Computed volume per atom and minimum optical phonon frequency of selected crystals of space group P3m1

Listed here are 11 crystals of space group P3m1 with their volume per atom and minimum optical phonon frequency. I obtained every value from PET-OMat-S calculations run in UPET.

```
crystal     volume per atom (Å³)  min. optical phonon at Γ (cm⁻¹)
Al3BiSbP                  27.843                               38
Al2GaInP4                 22.191                               55
Si2GePbO8                 21.619                             -183
AlIn2AsN2                 17.841                               32
Ge3Pb2C3                  17.601                               31
CuPd2Sn                   16.972                               65
AlFeAsN                   15.788                               97
Al6CoIr3                  15.347                               69
Si3PbC4                   12.332                               84
TiCrSiC3                  11.558                              107
Mg2CdCo3O6                10.394                               68
```

The volume per atom ranges from 10.394 Å³ for Mg2CdCo3O6 to 27.843 Å³ for Al3BiSbP. Crystals with a higher minimum optical phonon frequency mostly have a smaller volume per atom. Al2GaInP4 goes against this. Its minimum optical phonon frequency is higher than that of Ge3Pb2C3 (55 cm⁻¹ against 31 cm⁻¹), yet its volume per atom is larger (22.191 Å³ against 17.601 Å³). Among the 5 entries that contain aluminium, the volume per atom averages 19.802 Å³. The remaining crystals average 15.079 Å³. I report imaginary phonon frequencies with a minus sign in the table. A structure with such a mode is not stable in this form. Whether all of these crystals can be made is not something these calculations show. Some of them exist only on paper.